**Longitudinal speed of sound and heat capacity at 300 K computed for crystals of three elements**

The table lists 14 crystals of three elements with their longitudinal speed of sound and heat capacity at 300 K. Every value comes from my PBEsol calculations in VASP.

```
crystal      structure  longitudinal speed of sound (km/s)  isobaric heat capacity at 300 K (J/(K·mol of atoms))
MgTi3B8         P6/mmm                              11.556                                                 14.89
YSc3B8          P6/mmm                              10.330                                                 16.86
HfTa3B8         P6/mmm                               7.028                                                 16.59
Al3Ru4Si         Im-3m                               6.984                                                 22.77
CoRuSi2         P4/mmm                               6.923                                                 23.01
YScN2             P3m1                               6.865                                                 19.68
HfMoC2           P-3m1                               6.765                                                 19.95
TiNbH4          P4/mmm                               6.705                                                  9.43
Al4As3N          P-43m                               6.314                                                 21.16
ZnGeP2           I-42d                               5.997                                                 21.97
CaPd2P2           Fmmm                               5.563                                                 23.89
TaAlNi2        Heusler                               5.285                                                 24.08
La4Sb3P          Pm-3m                               4.151                                                 24.69
YZnPb     half-Heusler                               3.116                                                 25.59
```

I see a general trend: a higher heat capacity at 300 K usually comes with a lower longitudinal speed of sound. Al3Ru4Si and TiNbH4 don't fit the trend. Although Al3Ru4Si has the higher heat capacity at 300 K (22.77 J/(K·mol of atoms) versus 9.43 J/(K·mol of atoms)), its longitudinal speed of sound is higher: 6.984 km/s against 6.705 km/s.